Values of mean nearest-neighbour distance and density for crystals of space group P-3m1

This table lists the mean nearest-neighbour distance and density of 14 crystals of space group P-3m1, calculated with r2SCAN in the unnamed plane-wave code.

```
crystal   mean nearest-neighbour distance (Å)  density (g/cm³)
Eu3Te2S                                3.1291              6.5
CaMg2Te3                               3.0142              4.6
In2Au3                                 2.7954             12.9
Nb4W5                                  2.7452             14.3
NaLiSe2                                2.6606              3.5
SiGe3                                  2.4081              4.6
HfTaC2                                 2.2984             12.8
ScBP2                                  2.2548              3.2
Sb2O3                                  2.2376              6.9
Ta5NbC6                                2.2281             13.3
Cr2NiO3                                2.1092              6.0
TiTl2F6                                2.1073              6.5
Mg2TaO3                                2.0955              7.9
CsScW2O8                               1.9205              4.7
```

Nb4W5 comes out on top for density with 14.3 g/cm³, while ScBP2 sits at the bottom with 3.2 g/cm³. The mean nearest-neighbour distance doesn't follow the density in any obvious pattern across this table. The mean density is 11.3 g/cm³ across the 3 crystals that contain tantalum, compared with 6.7 g/cm³ across the others.